### Log entry: band gaps of crystals of two elements

The numbers in this table are calculated, not measured: band gaps for 9 crystals of two elements, from PBEsol runs in GPAW with local orbitals. The structures used here were relaxed with LDA first. Mean atomic mass comes straight from the formula, not from the calculations.

| crystal | structure | mean atomic mass (u) | band gap (eV) |
|---|---|---|---|
| InP | zinc blende | 73 | 0.77 |
| SnO2 | P4_2/mnm | 50 | 0.91 |
| BP | zinc blende | 21 | 1.23 |
| AlP | zinc blende | 29 | 1.44 |
| GaP | zinc blende | 50 | 1.49 |
| GeO2 | P4_2/mnm | 35 | 1.64 |
| TiO2 | P4_2/mnm | 27 | 1.78 |
| HfO2 | P4_2/mnm | 70 | 3.82 |
| HfO2 | rutile | 70 | 3.82 |

Sorting by mean atomic mass leaves the band gap column without any clear trend. Where only one element changes down a group, the band gap goes up at some steps and down at others: BP 1.23 eV, AlP 1.44 eV, GaP 1.49 eV, InP 0.77 eV. The 5 crystals that contain oxygen have a mean band gap of 2.39 eV. For the others the mean is 1.23 eV.